**Summary of lattice parameter a and elastic constant C44 across crystals of space group P-3m1**

This table holds lattice parameter a and elastic constant C44 of 15 crystals of space group P-3m1, each computed with PBE+D3(BJ) using GPAW 26.7.0.

| crystal | a (Å) | C44 (GPa) |
|---|---|---|
| CaMg2Bi2 | 4.7109 | 28 |
| BiTe | 4.4176 | 39 |
| GaInTeSe | 4.0344 | 11 |
| In2SeS | 3.9455 | 10 |
| GaInSe2 | 3.8906 | 9 |
| GaInSeS | 3.8019 | 10 |
| ZrSnSe4 | 3.7814 | 11 |
| GaInS2 | 3.7284 | 10 |
| ZrHfSe4 | 3.7271 | 15 |
| PtSeS | 3.6759 | 48 |
| PtSn2S6 | 3.6320 | 15 |
| ZrHfS4 | 3.6188 | 13 |
| TaSnSe4 | 3.5856 | 14 |
| GeSeS | 3.4986 | 11 |
| Al2S3 | 3.4645 | 9 |

No clear link between the lattice parameter a and the elastic constant C44 is visible here. With almost equal lattice parameter a, 3.6759 Å for PtSeS and 3.6320 Å for PtSn2S6, the two still differ clearly in elastic constant C44, at 48 GPa and 15 GPa.